For 9 crystals that contain titanium, the minimum direct gaps come from calculations with WC in ABINIT. The table collects them. Before these calculations, the structures had been relaxed with PBEsol. The mean atomic mass is not a result of the calculations. It follows from the formula.

```
crystal             mean atomic mass (u)  minimum direct gap (eV)
Sr2TiPbO6 (P4mm)                   52.63                      1.4
HfTi2O6 (C2)                       41.14                      3.9
Sr2TiSnO6 (P4/mmm)                 43.78                      3.0
TiO2 (I4_1/amd)                    26.62                      2.5
TiSi2SnO8 (P3)                     29.23                      3.5
TiSi2O6 (C222)                     22.23                      4.3
TiSi2C3 (P3m1)                     23.34                      1.2
SrSc2TiO6 (P4/mmm)                 32.14                      0.3
ZrTiPb2O6 (Pmm2)                   64.95                      2.3
```

The mean atomic mass does not follow the minimum direct gap in any clear way here. The mean minimum direct gap is 1.6 eV for the 3 crystals that contain strontium, and 2.9 eV for the others.